Computed density, lattice parameter c and Fermi velocity across crystals with the wurtzite structure

Each of the 11 crystals with the wurtzite structure in the table was calculated with PBE in VASP 6.6.1, and the columns give the resulting density, lattice parameter c and Fermi velocity.

| crystal | density (g/cm³) | c (Å) | mean Fermi velocity (×10⁵ m/s) |
|---|---|---|---|
| MnN | 5.7 | 5.2505 | 2.647 |
| WC | 12.8 | 6.0112 | 3.347 |
| MoN | 7.7 | 6.2226 | 3.622 |
| CuSe | 5.7 | 6.6401 | 4.491 |
| PdS | 5.9 | 6.8811 | 4.151 |
| RhGe | 7.0 | 6.9100 | 5.368 |
| NbP | 5.2 | 7.6636 | 2.554 |
| AgTe | 6.2 | 7.8500 | 4.753 |
| TaAs | 10.4 | 8.5131 | 2.396 |
| CdSb | 5.9 | 8.6159 | 7.075 |
| WAs | 12.3 | 8.8371 | 3.351 |

The data give no sign of a clear connection between lattice parameter c and Fermi velocity. In lattice parameter c, TaAs and CdSb are close, at 8.5131 Å and 8.6159 Å, yet in Fermi velocity they are well apart, at 2.396 ×10⁵ m/s and 7.075 ×10⁵ m/s. The Fermi velocity ranges from 2.396 ×10⁵ m/s for TaAs to 7.075 ×10⁵ m/s for CdSb.